Let us work through a set of 21 crystals that contain cadmium. Their minimum direct gap and effective electron mass were calculated with GPAW at the GLLB-SC level and are listed below. The structures used here were relaxed beforehand with PBE.

| crystal | structure | minimum direct gap (eV) | electron mass (mₑ) |
|---|---|---|---|
| MgCd2Se2S | Imm2 | 2.5 | 0.180 |
| Zn2CdHg3S6 | P3m1 | 0.9 | 0.097 |
| CdPbTe2 | R3m | 2.1 | 0.232 |
| ZnCdSeS | Pmm2 | 1.9 | 0.136 |
| Ga2CdTe4 | I-4 | 1.8 | 0.131 |
| Cd2SeSO8 | Amm2 | 4.6 | 0.480 |
| MgCd2HgSe4 | Pmm2 | 1.3 | 0.111 |
| MgZn2CdS4 | P3m1 | 3.0 | 0.213 |
| ZnCd5Se6 | R3 | 1.4 | 0.097 |
| ZnCdHgTe3 | Cm | 0.5 | 0.038 |
| Cd6Te3Se2S | Cm | 0.9 | 0.090 |
| Cd3PbSe2S2 | Pm | 2.2 | 0.213 |
| MgZnCdO3 | P3m1 | 2.5 | 0.264 |
| CdPbF4 | P4/mmm | 5.8 | 0.576 |
| CaCdF4 | R-3m | 8.1 | 0.705 |
| Cd4Te2SeS | Pm | 1.0 | 0.091 |
| Cd4SeS3 | P-43m | 1.9 | 0.145 |
| MgBeCd2Te4 | Cm | 2.3 | 0.142 |
| CdS | P6_3mc | 2.3 | 0.168 |
| Zn3CdO4 | Cm | 1.7 | 0.197 |
| CaZnCdS3 | P3m1 | 2.9 | 0.223 |

- As a rule, effective electron mass and minimum direct gap move together in this table. A larger effective electron mass tends to come with a larger minimum direct gap, though not in every case.
- An exception appears with CdPbTe2 and MgCd2Se2S. Although CdPbTe2 has the larger effective electron mass (0.232 mₑ against 0.180 mₑ), its minimum direct gap of 2.1 eV is smaller than the 2.5 eV of MgCd2Se2S.
- The largest minimum direct gap in the table belongs to CaCdF4 (8.1 eV). The smallest belongs to ZnCdHgTe3 (0.5 eV).